## Calculated band gaps of crystals of space group Pmm2

For 6 crystals of space group Pmm2 we collect here the band gaps, obtained from calculations with PBEsol in GPAW. All structures were first relaxed with PBE and then used as they were. Only the mean atomic mass is not a calculated quantity here. It is determined by the chemical formula.

```
crystal     band gap (eV)  mean atomic mass (u)
BaSrZr2O6            3.14                  50.3
Ba2ScTaO6            1.37                  59.7
AlIn3SbN3            0.00                  66.9
AlIn3SbP3            0.28                  73.3
AlIn3SbAs3           0.00                  89.7
SnPbTe2              0.15                 145.3
```

Along AlIn3SbN3 0.00 eV, AlIn3SbP3 0.28 eV, AlIn3SbAs3 0.00 eV, in which one element descends its group of the periodic table, the band gap moves up and down rather than in one direction. As a rule, crystals with a higher mean atomic mass tend to have a smaller band gap, though the tendency is not strict.

The tendency breaks down for SnPbTe2 and AlIn3SbN3: SnPbTe2 has the higher mean atomic mass of the two (145.3 u against 66.9 u), yet its band gap (0.15 eV) is larger than that of AlIn3SbN3 (0.00 eV). A useful split is between the 3 crystals that contain indium and the others. The mean band gap is 0.09 eV for the former and 1.55 eV for the latter.